Computed mean nearest-neighbour distance and product of resistivity and mean free path of crystals of space group P-3m1

Listed below are 15 crystals of space group P-3m1. For each, the mean nearest-neighbour distance and product of resistivity and mean free path were obtained by calculation with PBEsol in VASP.

| crystal | mean nearest-neighbour distance (Å) | resistivity × mean free path (×10⁻¹⁶ Ω m²) |
|---|---|---|
| HfV2N3 | 2.095 | 6.97 |
| HfTi2N3 | 2.143 | 7.89 |
| Ti2TaC3 | 2.169 | 12.10 |
| Hf2CN | 2.273 | 13.79 |
| CoPd | 2.490 | 7.44 |
| Al3Ni2Ru | 2.500 | 10.54 |
| Cu2Pd | 2.536 | 7.90 |
| CaSi2Ge2 | 2.580 | 20.66 |
| LiTiSe2 | 2.593 | 15.35 |
| NbAl2Ru3 | 2.596 | 15.52 |
| KTiS2 | 2.624 | 17.49 |
| LaCd2Ge2 | 2.780 | 15.39 |
| ZrTi | 2.904 | 15.95 |
| Na5Li | 3.451 | 14.05 |
| Ba2SrHg3 | 3.460 | 16.35 |

Crystals with a larger product of resistivity and mean free path tend to have a larger mean nearest-neighbour distance as well. Of CaSi2Ge2 and Na5Li, it is CaSi2Ge2 that has the larger product of resistivity and mean free path (20.66 ×10⁻¹⁶ Ω m², against 14.05 ×10⁻¹⁶ Ω m² for Na5Li). Its mean nearest-neighbour distance, however, is smaller: 2.580 Å against 3.451 Å. The largest mean nearest-neighbour distance in the table belongs to Ba2SrHg3, with 3.460 Å, and the smallest to HfV2N3, with 2.095 Å. With almost equal product of resistivity and mean free path, at 13.79 ×10⁻¹⁶ Ω m² for Hf2CN and 14.05 ×10⁻¹⁶ Ω m² for Na5Li, the two crystals differ distinctly in mean nearest-neighbour distance, at 2.273 Å and 3.451 Å respectively.